The table lists the transverse speed of sound and density of states near the Fermi level of 8 crystals of space group P4/mmm that contain oxygen, calculated with PBEsol in SIESTA 5.4.2.

```
crystal    transverse speed of sound (km/s)  DOS within 0.2 eV of the Fermi level (states/eV per atom)
KRu2BiO6                              3.255                                                       0.59
SrFeO2                                3.773                                                       0.46
CrWO6                                 4.703                                                       0.41
SrCuO2                                3.581                                                       0.18
Ba2ZrTaO6                             3.635                                                       0.18
LiAgO                                 2.487                                                       0.13
SrCdO2                                3.137                                                       0.10
MgZnO2                                4.462                                                       0.03
```

No clear relation between transverse speed of sound and density of states near the Fermi level is apparent in this set. Among the listed crystals, transverse speed of sound is highest for CrWO6 (4.703 km/s) and lowest for LiAgO (2.487 km/s).